Results for crystals of space group R3m: band gaps

For this table we calculated the band gaps of 17 crystals of space group R3m, using PBE0@PBE as implemented in GPAW. Structure relaxation was done in an earlier step, using PBE+D3(BJ). Unlike the other columns, the mean atomic mass is worked out from the formula alone.

| crystal | mean atomic mass (u) | band gap (eV) |
|---|---|---|
| LiBiNF | 62.2 | 2.9 |
| WS2 | 82.7 | 2.0 |
| AlBPN | 20.7 | 2.1 |
| LiNO3 | 13.8 | 5.4 |
| WSeS | 98.3 | 1.9 |
| BiSbTeSe2 | 123.3 | 1.2 |
| Sb2Te2Se | 115.5 | 0.6 |
| CaMgPBr | 43.8 | 3.5 |
| ZnSnSe2 | 85.5 | 1.2 |
| Mo4Se7S | 80.7 | 1.8 |
| Mg2PBr | 39.9 | 1.9 |
| RbNaI2O8 | 40.9 | 5.2 |
| In2PBr | 85.1 | 2.3 |
| GaInS2 | 62.2 | 2.3 |
| LiAsO3 | 26.0 | 3.1 |
| LiPO3 | 17.2 | 5.8 |
| Mg2PI | 51.6 | 2.6 |

At the upper end of the band gap range is LiPO3, with 5.8 eV. At the lower end is Sb2Te2Se, with 0.6 eV. On the whole, mean atomic mass and band gap move in opposite directions here: a higher mean atomic mass usually comes with a smaller band gap.

An example that goes the other way: the mean atomic mass of LiBiNF (62.2 u) is higher than that of Mg2PBr (39.9 u), and still LiBiNF has a larger band gap, 2.9 eV compared with 1.9 eV. The same happens with CaMgPBr and AlBPN. Although CaMgPBr has a higher mean atomic mass than AlBPN (43.8 u versus 20.7 u), its band gap of 3.5 eV is larger than that of AlBPN, which is 2.1 eV. There is no consistent trend in the band gap through LiNO3 5.4 eV, LiPO3 5.8 eV, LiAsO3 3.1 eV, even though only one element changes, down a single group. The calculations do not tell us which of these crystals can be made, and a few of them have only been studied on paper.